## Debye temperature and minimum optical phonon frequency of crystals of four elements from calculation

We report the Debye temperature and minimum optical phonon frequency of 16 crystals of four elements. Each value was calculated with MACE-MPA-0, as implemented in MACE.

```
crystal             elastic Debye temperature (K)  min. optical phonon at Γ (cm⁻¹)
Ga3Fe3N4Cl4 (Imm2)                          296.0                             60.4
Zn2Cd4Se5S (P3m1)                           199.2                             22.2
TiSiPb2O6 (Fm-3m)                           477.2                             50.8
Co3PdSiGe (Pmma)                            400.3                            -67.2
LaYCr2O6 (R3)                               523.8                            101.3
SiGePb2O8 (Cmm2)                            470.1                             78.3
ScAlBi2O6 (P-6m2)                           348.3                             47.9
Li2NbSbO6 (R-3)                             640.2                            140.0
Al2Ga3As3N2 (R3m)                           325.7                             43.0
In3AgP2Se2 (P-4m2)                          205.5                             29.7
Lu3Y3Ta2O14 (C2)                            452.9                             62.1
Al6CoRh3Ru2 (Pmmm)                          563.2                             91.9
Ti2NbCN2 (P3m1)                             778.3                            120.9
Al2Cd3SnO8 (Cm)                             375.9                             64.8
NiPdSiGe (Pmn2_1)                           362.6                             88.3
FeCoNiPt (P4/mmm)                           414.9                             95.7
```

A higher minimum optical phonon frequency is, in most cases, accompanied by a higher Debye temperature. Ga3Fe3N4Cl4 departs from this trend. Its minimum optical phonon frequency is higher than that of Co3PdSiGe (60.4 cm⁻¹ against -67.2 cm⁻¹), yet its Debye temperature is lower (296.0 K against 400.3 K).

A further exception involves NiPdSiGe and TiSiPb2O6: NiPdSiGe has the higher minimum optical phonon frequency (88.3 cm⁻¹ against 50.8 cm⁻¹ for TiSiPb2O6), while its Debye temperature (362.6 K) is lower than that of TiSiPb2O6 (477.2 K). The Debye temperature is highest for Ti2NbCN2 (778.3 K) and lowest for Zn2Cd4Se5S (199.2 K).

Negative entries in the table denote imaginary phonon frequencies, which indicate that the structure is not stable in this form.